## Crystals of space group I4/mmm: density, effective hole mass and minimum direct gap

This covers 7 crystals of space group I4/mmm. For each one the table gives density, effective hole mass and minimum direct gap, calculated with PBEsol in VASP.

| crystal | density (g/cm³) | hole mass (mₑ) | minimum direct gap (eV) |
|---|---|---|---|
| Lu2ZnO4 | 9.6 | 0.699 | 2.8 |
| Zr4TiO10 | 6.0 | 0.665 | 1.5 |
| CsAuI3 | 6.0 | 0.149 | 0.5 |
| CsAuBr3 | 5.7 | 0.137 | 0.4 |
| CsAuCl3 | 5.0 | 0.197 | 0.6 |
| Cs2RbI3 | 3.8 | 1.151 | 3.8 |
| SrC2 | 3.3 | 2.666 | 2.3 |

- For effective hole mass, SrC2 is at the top with 2.666 mₑ. CsAuBr3 is at the bottom with 0.137 mₑ.
- Effective hole mass and minimum direct gap tend to go together. Where the effective hole mass is larger, the minimum direct gap is usually larger too.
- The trend breaks for SrC2 and Lu2ZnO4. Their effective hole masses are 2.666 mₑ and 0.699 mₑ, their minimum direct gaps 2.3 eV and 2.8 eV. So SrC2 has the larger effective hole mass but a smaller minimum direct gap.
- The effective hole mass shows no steady trend in the series CsAuCl3 0.197 mₑ, CsAuBr3 0.137 mₑ, CsAuI3 0.149 mₑ, where only one element changes down a group.